For 7 crystals with the Heusler structure, I calculated the minimum optical phonon frequency and lattice parameter a with PET-OMat-S in UPET. The results are in the table below.

| crystal | min. optical phonon at Γ (cm⁻¹) | a (Å) |
|---|---|---|
| AlCu2Ru | 177 | 5.9203 |
| Ti2RuRe | 169 | 6.1996 |
| InCo2Ge | 150 | 6.0673 |
| InNi2Ag | 138 | 6.1743 |
| Li2GdIn | 100 | 6.9185 |
| CuAgPt2 | 96 | 6.2527 |
| ZnNi2C | -282 | 5.4612 |

The minimum optical phonon frequency ranges from -282 cm⁻¹ for ZnNi2C to 177 cm⁻¹ for AlCu2Ru. There is no evident connection between the lattice parameter a and the minimum optical phonon frequency among these crystals.

Regarding the phonon frequencies listed in the table, please read any negative entry as an imaginary frequency. Such a mode means the structure, as given, is not stable.